## Computed distance to the site's neighbours and substitution energy for point defects in crystals that contain aluminium

With PBE in the unnamed code, the distance to the site's neighbours and substitution energy were calculated for 16 point defects in crystals that contain aluminium, and the table collects the results.

| crystal | crystal structure | defect | mean distance to neighbours (Å) | substitution energy (eV) |
|---|---|---|---|---|
| AlGa2PN2 | P3m1 | O-doped, cell of 36 atoms | 2.1071 | −1.10 |
| YAl2 | cubic Laves | Lu-doped, cell of 24 atoms | 3.2862 | 0.20 |
| VAl3 | I4/mmm | Si-doped, cell of 36 atoms | 2.7338 | 0.24 |
| ScHf3Al12 | P4mm | In-doped, cell of 32 atoms | 2.9836 | 0.51 |
| Al2Ga4InSb7 | Cm | Mg-doped, cell of 28 atoms | 2.7948 | 0.20 |
| AlGa3P4 | Amm2 | Pb-doped, cell of 32 atoms | 2.6818 | 2.23 |
| Al2In5AsP6 | Imm2 | Hg-doped, cell of 28 atoms | 2.5810 | 2.09 |
| GaAlP2 | P-4m2 | Ge-doped, cell of 32 atoms | 2.4215 | 2.12 |
| AlNi | R-3m | Pt-doped, +1.6% biaxial strain in the (0001) plane, cell of 32 atoms | 2.6921 | −0.89 |
| Al3GaIn2N6 | P3m1 | P-doped, cell of 36 atoms | 2.2892 | 2.24 |
| AlW2N | P6_3/mmc | O-doped, cell of 32 atoms | 2.2479 | −0.54 |
| YSc3AlN5 | R3m | C-doped, cell of 30 atoms | 2.3468 | 3.88 |
| AlGaBi2 | Cm | P-doped, cell of 24 atoms | 2.4810 | −0.68 |
| Al3Ir | P6_3/mmc | Mo-doped, cell of 48 atoms | 2.7616 | −0.12 |
| Al4CuIr | R-3m | Ag-doped, cell of 24 atoms | 2.6633 | 2.05 |
| AlAg6Bi | Pmm2 | Zn-doped, cell of 32 atoms | 2.9556 | 0.14 |

The distance to the site's neighbours does not follow the substitution energy in any clear way here. The substitution energy of C-doped YSc3AlN5, 3.88 eV, is the highest in the table, and that of O-doped AlGa2PN2, −1.10 eV, is the lowest. Energies are for neutral defects whose atoms are exchanged with the pure elements.